# Computed surface energy and mean nearest-neighbour distance of films with (010) faces that contain tin

Each row is one of 9 films with (010) faces that contain tin. The columns hold surface energy and mean nearest-neighbour distance. The values come from MACE-MPA-0 calculations run in MACE 0.3.16.

```json
[
  {"crystal": "Ba2Sn(010)", "crystal structure": "Pnma", "film": "5.7 Å", "surface energy (J/m²)": 0.3, "mean nearest-neighbour distance (Å)": 3.453},
  {"crystal": "AuPdSn8(010)", "crystal structure": "C222", "film": "11.5 Å", "surface energy (J/m²)": 0.3, "mean nearest-neighbour distance (Å)": 2.817},
  {"crystal": "CdSn2Te2Se(010)", "crystal structure": "P2_1/m", "film": "6.6 Å", "surface energy (J/m²)": 0.3, "mean nearest-neighbour distance (Å)": 2.807},
  {"crystal": "SrSnS3(010)", "crystal structure": "Pnma", "film": "7.7 Å", "surface energy (J/m²)": 0.4, "mean nearest-neighbour distance (Å)": 2.524},
  {"crystal": "Ni3Ag2Sn2(010)", "crystal structure": "Cm", "film": "4.0 Å", "surface energy (J/m²)": 0.9, "mean nearest-neighbour distance (Å)": 2.488},
  {"crystal": "Cu2SnS3(010)", "crystal structure": "Cc", "film": "11.4 Å", "surface energy (J/m²)": 0.4, "mean nearest-neighbour distance (Å)": 2.308},
  {"crystal": "Ca2SnO4(010)", "crystal structure": "Pbam", "film": "14.5 Å", "surface energy (J/m²)": 1.3, "mean nearest-neighbour distance (Å)": 2.163},
  {"crystal": "HfZn2SnO6(010)", "crystal structure": "P2_1/c", "film": "8.0 Å", "surface energy (J/m²)": 1.0, "mean nearest-neighbour distance (Å)": 1.981},
  {"crystal": "SnSiO4(010)", "crystal structure": "Cmmm", "film": "6.5 Å", "surface energy (J/m²)": 0.9, "mean nearest-neighbour distance (Å)": 1.873}
]
```

The mean nearest-neighbour distance ranges from 1.873 Å for SnSiO4(010) to 3.453 Å for Ba2Sn(010). Where the mean nearest-neighbour distance is larger, the surface energy is usually lower. Ca2SnO4(010) and SnSiO4(010) are one exception to this. The mean nearest-neighbour distance of Ca2SnO4(010) is larger (2.163 Å against 1.873 Å). Its surface energy is higher (1.3 J/m² against 0.9 J/m²). Compare SrSnS3(010) with Ni3Ag2Sn2(010). Their mean nearest-neighbour distances nearly match, at 2.524 Å and 2.488 Å. Their surface energies do not, at 0.4 J/m² and 0.9 J/m².